## Computed density of states near the Fermi level, mean nearest-neighbour distance and density of crystals that contain lead

The table below gives the density of states near the Fermi level, mean nearest-neighbour distance and density of 10 crystals that contain lead, all calculated with r2SCAN in VASP.

```
crystal,DOS within 0.2 eV of the Fermi level (states/eV per atom),mean nearest-neighbour distance (Å),density (g/cm³)
AuPdPb4 (I422),0.42,3.02,12.54
Cu3Pb (I4/mmm),0.27,2.76,10.91
TaPb2BiO6 (P4/mmm),0.16,2.22,9.80
TaPbSe2 (P-6m2),0.41,2.71,9.24
CuSn2Pb2 (Ccc2),0.50,2.82,9.22
FePbO2 (P4/mmm),0.22,2.15,8.70
HgPb2Te3 (Immm),0.28,3.15,8.45
SiPb (I-4m2),0.44,2.90,8.05
ZnCu2PbSe4 (I-42m),0.28,2.46,6.21
Si4Pb (R3m),0.11,2.41,4.48
```

The mean nearest-neighbour distance is largest for HgPb2Te3 (3.15 Å) and smallest for FePbO2 (2.15 Å). As a tendency, a larger mean nearest-neighbour distance goes with a higher density of states near the Fermi level. Not every pair follows the tendency. HgPb2Te3 has a larger mean nearest-neighbour distance than CuSn2Pb2 (3.15 Å against 2.82 Å), yet its density of states near the Fermi level of 0.28 states/eV per atom is lower than the 0.50 states/eV per atom of CuSn2Pb2.